A table of Fermi velocity, density of states near the Fermi level and lattice parameter a for crystals with the hcp structure

What follows is a table of 13 crystals with the hcp structure with their Fermi velocity, density of states near the Fermi level and lattice parameter a, each value calculated with PW91 in GPAW.

```
crystal  mean Fermi velocity (×10⁵ m/s)  DOS within 0.2 eV of the Fermi level (states/eV per atom)  a (Å)
Ni                                 2.10                                                      2.042  2.482
Sc                                 2.36                                                      1.992  3.311
Ti                                 2.71                                                      1.094  2.930
Y                                  2.89                                                      1.929  3.645
Lu                                 3.10                                                      1.684  3.498
Pt                                 3.66                                                      1.925  2.762
W                                  5.12                                                      1.019  2.777
Ir                                 5.49                                                      1.209  2.748
Ru                                 6.71                                                      0.818  2.720
Li                                 7.88                                                      0.491  3.066
Mg                                 9.95                                                      0.383  3.196
Tl                                10.72                                                      0.441  3.594
Cd                                13.55                                                      0.241  2.995
```

The density of states near the Fermi level tends to move opposite to the Fermi velocity, in the sense that crystals whose Fermi velocity is higher mostly have a lower density of states near the Fermi level. An example that does not follow the pattern is Pt, whose Fermi velocity of 3.66 ×10⁵ m/s exceeds the 2.71 ×10⁵ m/s of Ti, while the density of states near the Fermi level of Pt (1.925 states/eV per atom) is higher than that of Ti (1.094 states/eV per atom). Of all the crystals in the table, Cd has the highest Fermi velocity, at 13.55 ×10⁵ m/s, while Ni has the lowest, at 2.10 ×10⁵ m/s.